Calculations with PBE in VASP gave the ionisation energy, surface energy and band gap of 10 films that contain caesium, which are collected in the table.

```
crystal	crystal structure	film	ionisation energy (eV)	surface energy (J/m²)	band gap (eV)
CsI3(001)	Pnma	5.2 Å	6.09	0.05	2.095
CsAgCl2(001)	Cmcm	11.6 Å	5.47	0.11	2.714
CsMgCl3(11-20)	P6_3/mmc	7.4 Å	6.77	0.13	4.756
CsVAs2Te7(100)	C2	5.3 Å	4.71	0.16	0.280
Cs2ScInF6(110)	Fm-3m	10.0 Å	5.28	0.17	3.001
Cs2Rb2Se3S3(010)	Cm	15.9 Å	4.43	0.17	1.052
Cs2S3(100)	Cmc2_1	3.9 Å	4.24	0.18	1.512
CsK3Cl4(11-20)	R-3m	11.6 Å	5.65	0.22	4.231
Cs4RbF5(010)	C2/m	6.4 Å	4.91	0.27	3.847
CsGaS2(001)	C2/c	13.8 Å	5.23	0.34	2.643
```

Among these crystals the band gap is largest for CsMgCl3(11-20) (4.756 eV) and smallest for CsVAs2Te7(100) (0.280 eV). A larger band gap mostly goes together with a higher ionisation energy in this table. Cs4RbF5(010) and CsI3(001) do not follow the tendency. The band gap is 3.847 eV for Cs4RbF5(010) and 2.095 eV for CsI3(001), so larger for Cs4RbF5(010), while the ionisation energy of Cs4RbF5(010) (4.91 eV) is lower than that of CsI3(001) (6.09 eV). Averaged over the 3 crystals that contain chlorine, the band gap is 3.900 eV, against 2.061 eV for the remaining crystals.